Listed below are the Grüneisen parameter and maximum zone-centre phonon frequency without LO shift of 12 crystals that contain mercury. All values were calculated with PET-OMAD-S in UPET.

| crystal | structure | Grüneisen parameter at 300 K | max. phonon at Γ, no LO shift (cm⁻¹) |
|---|---|---|---|
| BaHgO2 | R-3m | 0.780 | 635.13 |
| Rb2HgO2 | I4/mmm | 1.409 | 614.42 |
| Cu2HgSiTe4 | I-42m | 0.796 | 344.15 |
| Ga2HgSe4 | I-4 | 0.667 | 250.38 |
| ZnHgSe2 | R3m | 0.446 | 208.11 |
| K2HgSnTe4 | I-42m | 1.215 | 183.55 |
| Hg2Pd | P4/mmm | 1.693 | 176.61 |
| HgCdTe2 | P3m1 | 0.821 | 142.74 |
| YHg | CsCl type | 1.964 | 100.13 |
| SrHg | CsCl type | 1.747 | 90.20 |
| LuHg | CsCl type | 2.189 | 86.67 |
| BaHg | CsCl type | 1.625 | 72.65 |

The crystals with a larger Grüneisen parameter mostly have a lower maximum zone-centre phonon frequency without LO shift. Rb2HgO2 runs against this tendency: its Grüneisen parameter is larger than that of ZnHgSe2 (1.409 vs. 0.446), but its maximum zone-centre phonon frequency without LO shift is higher (614.42 cm⁻¹ vs. 208.11 cm⁻¹). YHg is a further exception: its Grüneisen parameter is larger than that of BaHg (1.964 vs. 1.625), yet its maximum zone-centre phonon frequency without LO shift is higher than that of BaHg (100.13 cm⁻¹ vs. 72.65 cm⁻¹). The maximum zone-centre phonon frequency without LO shift ranges from 72.65 cm⁻¹ for BaHg to 635.13 cm⁻¹ for BaHgO2.